Below are 10 point defects in crystals that contain tantalum with their maximum shift of a host atom and defect formation energy, all computed with MACE-MPA-0 using MACE.

```
crystal     crystal structure                                                      defect  max. shift of a host atom (Å)  defect formation energy (eV)
LiTaO3                    R3c                            O interstitial, cell of 41 atoms                           0.65                           1.8
TaAlSi2O8               I-4m2                            O interstitial, cell of 25 atoms                           0.55                           2.3
Li2TaNbO6                  R3                         Li-on-Nb antisite, cell of 40 atoms                           0.44                          11.4
K2TaNbO6                   Pm                   O vacancy (site 2 of 5), cell of 29 atoms                           0.29                           4.8
Ta2NbN3                   P-6                                 N vacancy, cell of 35 atoms                           0.19                           2.2
TaAl7CuMo2                 Cm  Al vacancy (next to 7 Al, 3 Mo and 2 Ta), cell of 32 atoms                           0.15                           2.3
TaSi2                  P6_222                                Si vacancy, cell of 26 atoms                           0.11                           1.1
TaVN2                     P-6                   V vacancy (site 2 of 3), cell of 35 atoms                           0.10                           2.7
Ta                        bcc                                Ta vacancy, cell of 31 atoms                           0.08                           2.9
Ta2C                CdI2 type                            H interstitial, cell of 28 atoms                           0.04                          -0.2
```

The table shows no clear relation between maximum shift of a host atom and defect formation energy. Crystals that contain oxygen (4 in the table) average 0.48 Å in maximum shift of a host atom, while the others average 0.11 Å. The energies refer to neutral defects and to atoms taken from or returned to the pure elements.